### Formation energy, effective electron mass, minimum direct gap and mean nearest-neighbour distance for a set of crystals of space group Cmcm

The formation energy, effective electron mass, minimum direct gap and mean nearest-neighbour distance of 7 crystals of space group Cmcm were calculated with VASP at the LAK level and are collected in the table.

| crystal | formation energy (eV/atom) | electron mass (mₑ) | minimum direct gap (eV) | mean nearest-neighbour distance (Å) |
|---|---|---|---|---|
| MgSn2O5 | -2.2375 | 0.29 | 2.9 | 2.0151 |
| TlPbI3 | -1.0149 | 0.40 | 2.6 | 3.3414 |
| MgHf2O5 | -3.7016 | 0.50 | 5.4 | 2.0131 |
| BiPO4 | -2.1940 | 0.57 | 4.7 | 1.6840 |
| BiPS4 | -0.3455 | 0.69 | 1.9 | 2.1347 |
| BiPSe4 | -0.1064 | 0.77 | 0.9 | 2.2987 |
| MgZr2O5 | -3.5862 | 1.62 | 5.1 | 2.0323 |

Crystals with a larger mean nearest-neighbour distance tend to have a smaller minimum direct gap. Not every pair fits. TlPbI3 has a mean nearest-neighbour distance of 3.3414 Å and BiPS4 one of 2.1347 Å, yet the minimum direct gap of TlPbI3 (2.6 eV) is larger than that of BiPS4 (1.9 eV).